On the elastic constant C13 and effective electron mass of crystals that contain arsenic

Each of the 7 crystals that contain arsenic in the table has been treated with LDA in the unnamed code, and the elastic constant C13 and effective electron mass given there are the results of these calculations.

| crystal | structure | C13 (GPa) | electron mass (mₑ) |
|---|---|---|---|
| Ga2AsP | R3m | 38.8 | 0.122 |
| Ga2AsP | P3m1 | 38.8 | 0.101 |
| Al2AsP | R3m | 43.9 | 0.311 |
| Al2AsP | P3m1 | 43.9 | 0.321 |
| Al3AsP2 | P3m1 | 45.5 | 0.316 |
| BaBiAsO6 | P312 | 57.4 | 0.469 |
| CaBiAsO6 | P312 | 61.3 | 0.421 |

The table shows a general tendency for the effective electron mass to rise with the elastic constant C13, even if individual crystals depart from it. A comparison of Al3AsP2 with Al2AsP (P3m1) runs the other way. With 45.5 GPa against 43.9 GPa, the elastic constant C13 of Al3AsP2 is higher, while its effective electron mass, 0.316 mₑ against 0.321 mₑ, is smaller.